# Calculated density of states near the Fermi level and maximum atomic spin moment of point defects in crystals that contain calcium

The table lists density of states near the Fermi level and maximum atomic spin moment for 7 point defects in crystals that contain calcium, calculated with PBE in VASP.

| crystal | crystal structure | defect | DOS within 0.4 eV of the Fermi level (states/eV per atom) | max. spin moment of an atom (μB) |
|---|---|---|---|---|
| CaFe2As2 | I4/mmm | As interstitial, cell of 26 atoms | 0.70 | 0.85 |
| CaCo2As2 | I4/mmm | 10% Ge | 0.64 | 0.65 |
| CaIrO3 | Cmcm | O vacancy (4-fold site), cell of 29 atoms | 0.52 | 0.35 |
| CaMnSi | P4/nmm | 25% Fe | 0.67 | 2.24 |
| CaCoAgAs2 | I-4m2 | Pd-doped, cell of 30 atoms | 0.63 | 1.22 |
| Ba2CaOsO6 | Fm-3m | 8.33% N | 0.30 | 1.29 |
| CaCo2P2 | I4/mmm | Ca vacancy, cell of 24 atoms | 0.63 | 0.52 |

Of all entries, CaMnSi with 25% Fe reaches the largest maximum atomic spin moment, 2.24 μB, while the O vacancy in CaIrO3 has the smallest maximum atomic spin moment, 0.35 μB. Here the density of states near the Fermi level gives no clear indication of the maximum atomic spin moment.